What follows are calculated mean nearest-neighbour distance, Young's modulus and elastic constant C11 for 7 crystals of space group Fm-3m. I did the calculations in VASP at the PW91 level.

| crystal | mean nearest-neighbour distance (Å) | Young's modulus (GPa) | C11 (GPa) |
|---|---|---|---|
| SrCaSn2O6 | 2.21 | 219.5 | 292.2 |
| SrSn2PbO6 | 2.23 | 217.2 | 279.8 |
| Li3Au | 2.73 | 27.7 | 36.6 |
| Li3Zn | 2.78 | 24.2 | 27.1 |
| Li3Ag | 2.80 | 21.4 | 28.1 |
| Li3Cd | 2.88 | 23.1 | 26.0 |
| YCd3 | 3.11 | 57.9 | 73.4 |

There is a loose tendency for crystals with a higher Young's modulus to have a higher elastic constant C11 too. Li3Zn and Li3Ag don't fit the trend. Although Li3Zn has the higher Young's modulus (24.2 GPa versus 21.4 GPa), its elastic constant C11 is lower: 27.1 GPa against 28.1 GPa.